### Table of density and volume per atom for crystals of space group P-1

This table lists the density and volume per atom of 8 crystals of space group P-1, which I calculated with LDA in the unnamed code. Unlike the other columns, the mean atomic mass needs no calculation beyond the formula.

| crystal | mean atomic mass (u) | density (g/cm³) | volume per atom (Å³) |
|---|---|---|---|
| C | 12 | 2.29 | 8.7 |
| N | 14 | 1.20 | 19.3 |
| Mg3Si4H2O12 | 18 | 2.90 | 10.4 |
| SiO2 | 20 | 2.46 | 13.5 |
| AlCu | 45 | 5.70 | 13.2 |
| Ti | 48 | 5.01 | 15.9 |
| Ge | 73 | 6.64 | 18.2 |
| Re | 186 | 21.58 | 14.3 |

- Most crystals with a higher mean atomic mass also come out with a higher density.
- Against this tendency, the density of N (1.20 g/cm³) is lower than that of C (2.29 g/cm³), although N has a higher mean atomic mass (14 u against 12 u).
- N has heavier atoms than C and is still the less dense of the two. This follows from the volumes per atom, 19.3 Å³ for N and 8.7 Å³ for C: density is mean atomic mass over volume per atom, and the volume difference outweighs the mass difference.